The table below lists the formation energy, band gap, lattice parameter b and density of 9 crystals of space group Pm, as calculated with PBE+D4 in CP2K 2026.2.

```
crystal       formation energy (eV/atom)  band gap (eV)  b (Å)  density (g/cm³)
Cd3HgTe4                          -0.286           0.35  4.637             6.16
Al3GaSb2AsP                       -0.239           0.34  4.141             4.13
CsLaAl2As2                        -0.409           0.29  4.090             3.88
Al7GaAs8                          -0.420           1.48  4.017             3.89
Bi2Sb2Te3Se3                      -0.256           0.00  4.236             7.02
GaInSbP                           -0.138           0.00  4.239             5.15
KLaAl2As2                         -0.399           0.22  4.049             3.41
GaInSbAs                          -0.125           0.00  4.325             5.49
GaIn7As8                          -0.186           0.00  4.296             5.44
```

In general, a higher density goes along with a larger lattice parameter b in these crystals, with some exceptions. A counterexample appears with Bi2Sb2Te3Se3 and GaInSbAs: with 7.02 g/cm³ against 5.49 g/cm³, Bi2Sb2Te3Se3 has the higher density, and still its lattice parameter b is smaller, at 4.236 Å compared with 4.325 Å. Whether every crystal listed here can actually be made is not something these calculations reveal, and some are known only as hypothetical structures.